# Summary of computed ionisation energy and surface energy for films with (110) faces

For 20 films with (110) faces, the ionisation energy and surface energy were calculated with PBEsol using VASP. The results are given in the table below.

| crystal | crystal structure | film | ionisation energy (eV) | surface energy (J/m²) |
|---|---|---|---|---|
| AlN(110) | zinc blende | 13.9 Å | 5.69 | 2.4 |
| Mg4ZnO5(110) | I4/m | 14.2 Å | 4.77 | 1.7 |
| Si2C(110) | Imma | 6.4 Å | 4.99 | 1.5 |
| BSb(110) | zinc blende | 3.7 Å | 4.84 | 1.1 |
| SiGeO4(110) | C222_1 | 5.0 Å | 8.49 | 0.6 |
| LaVN2F2(110) | Imma | 10.7 Å | 5.48 | 0.6 |
| SrF2(110) | fluorite | 4.1 Å | 7.07 | 0.5 |
| InAlSb2(110) | I-42d | 4.5 Å | 4.99 | 0.5 |
| PbTe(110) | rock salt | 11.5 Å | 4.54 | 0.4 |
| CdS(110) | zinc blende | 14.4 Å | 5.97 | 0.4 |
| CdSe(110) | zinc blende | 12.9 Å | 5.68 | 0.3 |
| PtSnTe4(110) | Imma | 11.4 Å | 4.85 | 0.3 |
| SnSeS(110) | Imma | 5.3 Å | 5.68 | 0.3 |
| InCuTe2(110) | I-42d | 4.4 Å | 4.84 | 0.3 |
| HgS(110) | zinc blende | 22.9 Å | 5.47 | 0.2 |
| HgTe(110) | zinc blende | 11.5 Å | 4.82 | 0.2 |
| Cs2Te(110) | Pnma | 9.7 Å | 3.09 | 0.2 |
| Na2BrCl(110) | P4/mmm | 8.7 Å | 6.54 | 0.1 |
| Cs2NiO2(110) | I4/mmm | 6.2 Å | 3.54 | 0.1 |
| Cs2PtBr6(110) | Fm-3m | 11.3 Å | 6.29 | 0.1 |

In this set of crystals, the surface energy varied without any apparent dependence on the ionisation energy. A similar ionisation energy did not imply a similar surface energy: Mg4ZnO5(110) (4.77 eV) and HgTe(110) (4.82 eV) had values of surface energy of 1.7 J/m² and 0.2 J/m², respectively.